Using Quantum ESPRESSO, PBEsol calculations were carried out for 11 crystals of space group C2. The table holds their calculated net spin moment per atom and formation energy. The mean atomic mass in the table was not a calculated result but followed from the formula.

```
crystal,net moment per atom (μB),mean atomic mass (u),formation energy (eV/atom)
ZnCrSi,0.266,48.5,0.0341
CrSiPb,0.687,95.8,0.3210
V2FeCuO7,0.448,30.3,-1.8538
CsLiMn3O6,0.273,36.4,-1.6946
RbLiMn3O6,0.451,32.1,-1.6979
CrCdSi,0.154,64.2,0.1988
KLiMn3O6,0.454,27.9,-1.7474
V2MnNiO7,0.624,29.8,-1.9242
Na4IrRuO6,0.250,40.1,-1.3062
LiVP3HO10,0.125,19.5,-2.1445
NaLiMn3O6,0.455,26.4,-1.8044
```

Of all entries, CrSiPb gave the largest net spin moment per atom (0.687 μB) and LiVP3HO10 the smallest (0.125 μB). Across the entries, the net spin moment per atom and the mean atomic mass varied without a clear pattern between them. Down one group of the periodic table, the net spin moment per atom fell steadily: NaLiMn3O6 0.455 μB, KLiMn3O6 0.454 μB, RbLiMn3O6 0.451 μB, CsLiMn3O6 0.273 μB.

The calculations gave no information on whether each crystal can actually be made. Some of them exist only on paper.